## Table of band gaps for crystals of space group R-3c

We calculated the band gaps of 14 crystals of space group R-3c with r2SCAN, using VASP, and collected the results in this table. For the structures, we relied on a prior relaxation with PBEsol. The mean atomic mass is taken from the formula rather than from the calculations.

| crystal | band gap (eV) | mean atomic mass (u) |
|---|---|---|
| AlBO3 | 6.818 | 17.2 |
| MgCO3 | 5.712 | 16.9 |
| Y2O3 | 5.078 | 45.2 |
| Ba4ZrO6 | 3.607 | 67.0 |
| Ba4HfO6 | 3.547 | 74.9 |
| CdCO3 | 3.469 | 34.5 |
| Ca4PtO6 | 2.829 | 41.0 |
| Sr4PtO6 | 2.636 | 58.3 |
| Ba4PtO6 | 2.157 | 76.4 |
| TaAgO3 | 2.123 | 67.4 |
| NbCuO3 | 0.420 | 40.9 |
| V2O3 | 0.000 | 30.0 |
| Ti2O3 | 0.000 | 28.7 |
| Ga2Se3 | 0.000 | 75.3 |

The band gap doesn't follow the mean atomic mass in any obvious pattern across this table. Ba4HfO6 and Ga2Se3 have nearly the same mean atomic mass (74.9 u and 75.3 u), but clearly different values of band gap: 3.547 eV and 0.000 eV.